Calculations with PBE+U in VASP give the net spin moment per atom and band gap on the k-point mesh of the 6 crystals that contain oxygen listed in the table below. A gap below 0.1 eV counts as zero. The mean atomic mass in the table is not a result of the calculations. It follows directly from the formula.

| crystal | structure | mean atomic mass (u) | net moment per atom (μB) | gap on the k-point mesh (eV) |
|---|---|---|---|---|
| CaVCo3O8 | R-3m | 30.4 | 0.0 | 0.6 |
| RbK2V3O8 | P-3m1 | 31.7 | 0.0 | 2.0 |
| CrHg2O3 | C2/c | 83.5 | 0.0 | 0.2 |
| FeNiGe2O6 | C2/c | 35.6 | 0.2 | 1.6 |
| MnAg3As2O8 | C2/c | 46.9 | 0.3 | 0.8 |
| BaV4Mn3O12 | P1 | 34.9 | 0.9 | 0.2 |

One looks in vain here for a clear link between the net spin moment per atom and the band gap on the k-point mesh.